The table lists surface energy, mean nearest-neighbour distance, band gap and electron affinity for 12 films that contain tellurium. All values were calculated with PBE in VASP 6.6.1.

| crystal | crystal structure | film | surface energy (J/m²) | mean nearest-neighbour distance (Å) | band gap (eV) | electron affinity (eV) |
|---|---|---|---|---|---|---|
| TeO2(001) | P2_12_12_1 | 17.6 Å | 0.436 | 1.89 | 2.99 | 3.946 |
| ScCuTe2(11-20) | P3m1 | 6.4 Å | 0.433 | 2.65 | 0.50 | 4.378 |
| Pb3Te2Se(10-10) | P-3m1 | 11.8 Å | 0.327 | 3.04 | 0.49 | 4.085 |
| Mg2TeS(010) | Cm | 4.3 Å | 0.286 | 2.47 | 3.00 | 3.025 |
| Mg5Te3Se2(100) | C2/m | 4.6 Å | 0.261 | 2.72 | 1.37 | 3.962 |
| Mg2Zn2HgTe5(11-20) | R3m | 9.0 Å | 0.212 | 2.70 | 1.55 | 3.853 |
| AgInTe2(11-20) | R3m | 7.0 Å | 0.200 | 2.76 | 0.54 | 4.479 |
| SnTe(110) | rock salt | 9.1 Å | 0.188 | 3.00 | 0.58 | 3.948 |
| Sn2TeS(11-20) | R-3m | 8.5 Å | 0.148 | 2.75 | 0.89 | 3.736 |
| Sb4Te3Se3(010) | C2/m | 4.2 Å | 0.112 | 2.67 | 1.51 | 3.624 |
| Hg5Te3Se2(100) | Imm2 | 9.2 Å | 0.103 | 2.70 | 0.64 | 4.497 |
| Hg3TeSeS(11-20) | P3m1 | 8.9 Å | 0.068 | 2.61 | 0.69 | 4.603 |

0.436 J/m² for TeO2(001) is the highest surface energy listed. The lowest is 0.068 J/m², for Hg3TeSeS(11-20). Sorting by surface energy does not bring out any clear order in electron affinity.